For this table I ran VASP 6.6.1 with MS-B86bl on 14 crystals of space group I-42d and took their lattice parameter a and density from the output. The column with the mean atomic mass is taken from the formula, not from the calculations.

\begin{tabular}{lrrr}
\hline
crystal & a (Å) & density (g/cm³) & mean atomic mass (u) \\
\hline
LiAlSe2 & 5.9458 & 3.33 & 47.97 \\
SiSnAs2 & 6.8502 & 5.12 & 74.16 \\
GePbP2 & 6.7820 & 5.88 & 85.44 \\
LiAlO2 & 4.4568 & 2.63 & 16.48 \\
SiPbAs2 & 6.9506 & 6.33 & 96.28 \\
LiAlS2 & 5.6364 & 2.00 & 24.51 \\
MgGeP2 & 5.7861 & 2.94 & 39.72 \\
MgSiAs2 & 5.9613 & 3.51 & 50.56 \\
GaCuS2 & 5.3607 & 4.33 & 49.35 \\
ZnSiAs2 & 5.6313 & 4.64 & 60.83 \\
ZnSiP2 & 5.3948 & 3.37 & 38.85 \\
LiAlTe2 & 6.4624 & 3.86 & 72.28 \\
GaCuSe2 & 5.6392 & 5.44 & 72.80 \\
CaSiAs2 & 6.8866 & 3.64 & 54.50 \\
\hline
\end{tabular}

Of all the crystals here, SiPbAs2 has the largest lattice parameter a, 6.9506 Å, and LiAlO2 the smallest lattice parameter a, 4.4568 Å. I see a general trend: a higher mean atomic mass usually comes with a larger lattice parameter a. Compare ZnSiAs2 with LiAlSe2. The mean atomic mass of ZnSiAs2 is 60.83 u, that of LiAlSe2 47.97 u, but the lattice parameter a of ZnSiAs2, 5.6313 Å, is smaller than that of LiAlSe2, 5.9458 Å.